Calculated formation energy and volume per atom of crystals that contain nitrogen

Listed: 13 crystals that contain nitrogen, with their formation energy and volume per atom from PBE+D3 calculations in CP2K 2026.2. Mean atomic mass: taken from the formula, not from the calculations.

| crystal | structure | formation energy (eV/atom) | mean atomic mass (u) | volume per atom (Å³) |
|---|---|---|---|---|
| GaInAsN | P3m1 | -0.118 | 68.4 | 19.5 |
| GaN | rock salt | -0.122 | 41.9 | 9.7 |
| MgGeN2 | Pna2_1 | -0.619 | 31.2 | 12.1 |
| Ga2InN3 | Imm2 | -0.345 | 49.4 | 13.0 |
| Si3N4 | P6_3/m | -1.186 | 20.0 | 10.5 |
| AlIn7AsN7 | Pm | -0.011 | 62.7 | 16.6 |
| Al2In4As3N3 | Pmm2 | -0.158 | 65.0 | 19.6 |
| AlIn5Sb4AsN | Pm | -0.031 | 98.1 | 29.7 |
| La5PN4 | C2/m | -1.337 | 78.2 | 20.3 |
| Ga2InN3 | Cmc2_1 | -0.332 | 49.4 | 13.0 |
| MgSnN2 | Ima2 | 0.062 | 42.8 | 17.2 |
| Al2InP2N | I-4m2 | -0.498 | 40.8 | 17.8 |
| LiHN2O6 | R32 | 0.913 | 13.2 | 9.5 |

LiHN2O6 has the highest formation energy in the table, 0.913 eV/atom, and La5PN4 the lowest, -1.337 eV/atom. No clear link between formation energy and volume per atom is visible here.